### Density and minimum direct gap for a set of crystals that contain arsenic

The following table contains calculated values of the density and minimum direct gap for 11 crystals that contain arsenic. The calculations were carried out in GPAW 26.7.0 with rSCAN.

| crystal | density (g/cm³) | minimum direct gap (eV) |
|---|---|---|
| Ga4As3P (Amm2) | 4.98 | 1.176 |
| Ga3AsP2 (P3m1) | 4.50 | 1.652 |
| Ga2AsP (R3m) | 4.69 | 1.414 |
| Ga3Sb2As (I-4m2) | 5.46 | 0.334 |
| Al2AsP (P-4m2) | 3.07 | 1.802 |
| Al5GaAs6 (Pmm2) | 3.95 | 1.772 |
| Al4As3P (P-43m) | 3.39 | 1.687 |
| GaIn2AsP2 (P3m1) | 4.88 | 0.420 |
| Ga3AsP2 (I-4m2) | 4.50 | 1.728 |
| Ga4As3P (P-43m) | 4.98 | 1.222 |
| GaIn2As3 (I-4m2) | 5.48 | 0.179 |

- As a rule, the crystals with the larger minimum direct gap are those with the lower density.
- An exception is found in Ga4As3P (P-43m) and GaIn2AsP2: Ga4As3P (P-43m) has the larger minimum direct gap of the two (1.222 eV against 0.420 eV), yet its density is higher than that of GaIn2AsP2 (4.98 g/cm³ against 4.88 g/cm³).
- A mean density of 3.47 g/cm³ is found for the 3 crystals that contain aluminium, compared with 4.93 g/cm³ for the rest.
- The density ranges from 3.07 g/cm³ for Al2AsP to 5.48 g/cm³ for GaIn2As3.